This table reports calculated electronic permittivity, birefringence, longitudinal speed of sound and linear thermal expansion coefficient at 300 K for 9 crystals of space group R-3. The calculations were made with PBEsol in VASP 6.6.1.

```
crystal  electronic relative permittivity  birefringence, extraordinary less ordinary index  longitudinal speed of sound (km/s)  linear thermal expansion at 300 K (×10⁻⁶/K)
GaInF6                                2.4                                            0.0127                               3.809                                           22
KSbO3                                 3.2                                           −0.1893                               5.117                                           12
NaSbO3                                3.3                                           −0.2264                               5.133                                           14
AlGaF6                                2.1                                            0.0048                               5.339                                           20
NaNbO3                                4.0                                           −0.4226                               5.680                                           14
CdGeO3                                4.7                                            0.0152                               5.946                                            8
MgSnO3                                3.9                                           −0.0922                               6.782                                            8
CaTiO3                                4.8                                           −0.2440                               7.844                                            7
MgSiO3                                3.2                                           −0.0353                               9.901                                            7
```

As a tendency, the linear thermal expansion coefficient at 300 K and the longitudinal speed of sound run in opposite directions: the crystals whose linear thermal expansion coefficient at 300 K is larger mostly have a longitudinal speed of sound that is lower. Compared with KSbO3, AlGaF6 has a larger linear thermal expansion coefficient at 300 K, 20 ×10⁻⁶/K against 12 ×10⁻⁶/K. Its longitudinal speed of sound, however, is higher: 5.339 km/s for AlGaF6 and 5.117 km/s for KSbO3.